Calculated ionisation energy, electron affinity and band gap across films with (010) faces

Listed below are 8 films with (010) faces, each with its ionisation energy, electron affinity and band gap as calculated with PBEsol in VASP 6.6.1. The structures used here had been relaxed beforehand with r2SCAN.

<table>
<tr><th>crystal</th><th>crystal structure</th><th>film</th><th>ionisation energy (eV)</th><th>electron affinity (eV)</th><th>band gap (eV)</th></tr>
<tr><td>HfTiS4(010)</td><td>Pc</td><td>18.6 Å</td><td>6.0</td><td>5.354</td><td>0.65</td></tr>
<tr><td>B4PN3(010)</td><td>Cm</td><td>6.8 Å</td><td>5.7</td><td>4.571</td><td>1.12</td></tr>
<tr><td>Al2GaAs3(010)</td><td>Imm2</td><td>18.3 Å</td><td>5.2</td><td>4.258</td><td>0.90</td></tr>
<tr><td>Al6SbAs3P2(010)</td><td>Cm</td><td>12.1 Å</td><td>5.3</td><td>3.895</td><td>1.36</td></tr>
<tr><td>Pb5Se2S3(010)</td><td>Immm</td><td>9.2 Å</td><td>4.5</td><td>3.688</td><td>0.86</td></tr>
<tr><td>AlBN2(010)</td><td>Pmc2_1</td><td>15.1 Å</td><td>5.3</td><td>3.132</td><td>2.17</td></tr>
<tr><td>Sc2InN3(010)</td><td>Immm</td><td>9.2 Å</td><td>4.1</td><td>2.971</td><td>1.13</td></tr>
<tr><td>CaCl2(010)</td><td>Pnnm</td><td>13.0 Å</td><td>7.8</td><td>2.523</td><td>5.26</td></tr>
</table>

In general, a larger electron affinity goes with a smaller band gap, though not in every case. One exception is B4PN3(010): its electron affinity is larger than that of Pb5Se2S3(010) (4.571 eV against 3.688 eV), yet its band gap, 1.12 eV, is larger than that of Pb5Se2S3(010), 0.86 eV.